The maximum atomic spin moment and volume per atom shown for the following 10 crystals of space group P6_3 were obtained by calculation, with PBE+U as the method and VASP 6.6.1 as the code.

<table>
<tr><th>crystal</th><th>max. spin moment of an atom (μB)</th><th>volume per atom (Å³)</th></tr>
<tr><td>Ni4SiO7</td><td>1.8</td><td>10.17</td></tr>
<tr><td>Ni4GeO7</td><td>1.8</td><td>10.47</td></tr>
<tr><td>MnCr3GeO7</td><td>4.5</td><td>11.25</td></tr>
<tr><td>Mn3NiGeO7</td><td>4.3</td><td>11.34</td></tr>
<tr><td>Mn3CoGeO7</td><td>4.5</td><td>11.50</td></tr>
<tr><td>Mn3CrGeO7</td><td>4.5</td><td>11.95</td></tr>
<tr><td>VMn3GeO7</td><td>4.6</td><td>12.27</td></tr>
<tr><td>FeI3O9</td><td>4.3</td><td>15.77</td></tr>
<tr><td>KLiMnF4</td><td>4.6</td><td>18.16</td></tr>
<tr><td>Gd3GaFeS7</td><td>6.9</td><td>20.70</td></tr>
</table>

On the whole, the maximum atomic spin moment and the volume per atom rise together: a larger maximum atomic spin moment mostly goes with a larger volume per atom. Compare MnCr3GeO7 with FeI3O9: the maximum atomic spin moment is 4.5 μB for MnCr3GeO7 and 4.3 μB for FeI3O9, so MnCr3GeO7 has the larger maximum atomic spin moment. Its volume per atom, however, is smaller, 11.25 Å³ against 15.77 Å³. Of the crystals listed, 6 contain germanium. Their mean volume per atom is 11.46 Å³, compared with 16.20 Å³ for the others. The volume per atom ranges from 10.17 Å³ for Ni4SiO7 to 20.70 Å³ for Gd3GaFeS7.